For each of 7 sulfur vacancies in crystals that contain sulfur, we calculated the defect formation energy and maximum gap near the Fermi level with PBE, using CP2K 2026.2, and the results are collected in the table below.

| crystal | crystal structure | defect | defect formation energy (eV) | max. gap near the Fermi level (eV) |
|---|---|---|---|---|
| ZnS | R3m | S vacancy (site 4 of 5), cell of 29 atoms | 1.9 | 1.997 |
| ZnGa4HgS8 | C2 | S vacancy (site 2 of 4), cell of 27 atoms | 2.6 | 1.539 |
| Zn2CdS3 | P3m1 | S vacancy (site 4 of 6), cell of 35 atoms | 2.0 | 1.535 |
| MgHgS2 | R3m | S vacancy (next to 3 Hg and 1 Mg), cell of 27 atoms | 1.4 | 1.350 |
| WMoS4 | – | S vacancy (next to 2 Mo and 1 W), sheet, cell of 35 atoms | 2.9 | 1.013 |
| Hf3TeS5 | – | S vacancy (site 4 of 5), sheet, cell of 26 atoms | 3.9 | 0.766 |
| Zn5HgTeS5 | P3m1 | S vacancy (site 5 of 5), cell of 35 atoms | 1.5 | 0.231 |

At one end of the range is the S vacancy in ZnS, whose maximum gap near the Fermi level is largest in the table at 1.997 eV, and at the other end is the S vacancy in Zn5HgTeS5, whose maximum gap near the Fermi level is smallest, at 0.231 eV. If you compare the defect formation energy with the maximum gap near the Fermi level crystal by crystal, no clear trend appears. The defects are taken as neutral. Their energies are given for atoms exchanged with the pure elements.